## Values of effective electron mass, band gap and volume per atom for crystals of three elements

This table gives calculated effective electron mass, band gap and volume per atom for 13 crystals of three elements. The calculations used r2SCAN+rVV10 and were run in VASP.

| crystal | electron mass (mₑ) | band gap (eV) | volume per atom (Å³) |
|---|---|---|---|
| B4P3N (Imm2) | 0.378 | 0.49 | 14.6 |
| B6P5N (P-62m) | 0.216 | 0.57 | 15.9 |
| W4Te7Se (P3m1) | 0.481 | 0.61 | 25.1 |
| Al2SbAs (P3m1) | 0.135 | 0.75 | 25.9 |
| Sn8Se5S3 (P1) | 0.214 | 0.86 | 26.3 |
| MgGeO2 (P4/nmm) | 0.413 | 1.05 | 15.0 |
| HgPbS2 (R3m) | 0.263 | 1.05 | 26.7 |
| NaCuBr2 (R-3m) | 0.269 | 1.83 | 21.9 |
| MnSb2F12 (P-1) | 0.716 | 2.44 | 13.1 |
| Al3B5N8 (Amm2) | 0.515 | 2.98 | 10.9 |
| AlB2N3 (Fmm2) | 0.645 | 3.38 | 10.0 |
| CsCdF3 (cubic perovskite) | 0.416 | 4.07 | 17.8 |
| ZrHfO4 (I-4m2) | 0.669 | 4.61 | 14.0 |

In most cases, a crystal with a larger volume per atom than another has the smaller effective electron mass of the two. The tendency does not hold for W4Te7Se and B4P3N: W4Te7Se has the larger volume per atom of the two, 25.1 Å³ against 14.6 Å³, but its effective electron mass, 0.481 mₑ, is larger than that of B4P3N, 0.378 mₑ.

HgPbS2 likewise departs from the trend. Its volume per atom (26.7 Å³) is larger than that of Al2SbAs (25.9 Å³), while its effective electron mass, at 0.263 mₑ, is larger than the 0.135 mₑ of Al2SbAs. Among these crystals, MnSb2F12 shows the largest effective electron mass (0.716 mₑ), while Al2SbAs shows the smallest (0.135 mₑ).